## The density of states near the Fermi level, volume per atom and formation energy of crystals of four elements

For 8 crystals of four elements, we calculated the density of states near the Fermi level, volume per atom and formation energy with LDA, using SIESTA 5.4.2. The results are collected in the table below. Unlike the calculated values, the mean atomic mass comes from the formula rather than from the calculations.

| crystal | structure | DOS within 0.2 eV of the Fermi level (states/eV per atom) | mean atomic mass (u) | volume per atom (Å³) | formation energy (eV/atom) |
|---|---|---|---|---|---|
| ZnHg2TeSe2 | Immm | 0.41 | 125 | 22.27 | -0.217 |
| Ca2CuCl2O2 | I4/mmm | 0.13 | 35 | 15.00 | -2.462 |
| CoPtMo2Si2 | R-3m | 0.82 | 84 | 15.49 | 0.131 |
| Mn6InSnC2 | P4/mmm | 0.79 | 59 | 11.19 | -0.036 |
| AlIn2Sb2N | I-4m2 | 0.28 | 86 | 25.04 | 0.043 |
| TaWSe2S2 | C2/m | 0.50 | 98 | 18.81 | -0.791 |
| Al3CoNiCu | Amm2 | 0.43 | 44 | 11.57 | -0.547 |
| TiTaNbSi6 | P2 | 0.25 | 54 | 13.92 | -0.642 |

The volume per atom ranges from 11.19 Å³ for Mn6InSnC2 to 25.04 Å³ for AlIn2Sb2N. The mean atomic mass and the volume per atom largely go together in this set: a higher mean atomic mass usually comes with a larger volume per atom. Mn6InSnC2 and Ca2CuCl2O2 run against this pattern. Mn6InSnC2 has the higher mean atomic mass (59 u vs. 35 u), and still its volume per atom, 11.19 Å³, is smaller than the 15.00 Å³ found for Ca2CuCl2O2.